**Computed density, minimum optical phonon frequency and formation energy for a set of crystals of space group P6_3/mmc that contain silver**

The table lists the density, minimum optical phonon frequency and formation energy of 10 crystals of space group P6_3/mmc that contain silver, which I calculated with PBEsol in the unnamed plane-wave code.

```
crystal  density (g/cm³)  min. optical phonon at Γ (cm⁻¹)  formation energy (eV/atom)
Ag3Pt             13.336                               67                      0.0289
HfAg3             11.623                               18                      0.1263
AgAuSe            11.210                              −44                      0.1518
TiAg3              9.262                               71                      0.1031
CdAgN              8.526                             −141                      0.8768
ZnAgN              7.871                               16                      0.5051
CuAgSi             7.719                              −47                      0.1436
LaAgO2             6.112                               26                     −2.1990
YAgO2              5.882                               30                     −2.3076
MgAgN              5.817                             −141                      0.2299
```

In general, where the minimum optical phonon frequency is higher, the formation energy tends to be lower. Compared with LaAgO2, TiAg3 has a higher minimum optical phonon frequency (71 cm⁻¹ against 26 cm⁻¹) and still a formation energy that is higher (0.1031 eV/atom against −2.1990 eV/atom). I also see the tendency broken for ZnAgN against CuAgSi. With 16 cm⁻¹, ZnAgN has a higher minimum optical phonon frequency than CuAgSi (−47 cm⁻¹), while its formation energy (0.5051 eV/atom) is higher than that of CuAgSi (0.1436 eV/atom). For the 3 crystals that contain nitrogen, the minimum optical phonon frequency averages −89 cm⁻¹, while the others average 17 cm⁻¹.

A reminder on reading the table: I write imaginary phonon frequencies with a minus sign, and a structure with any of them is not stable in this form.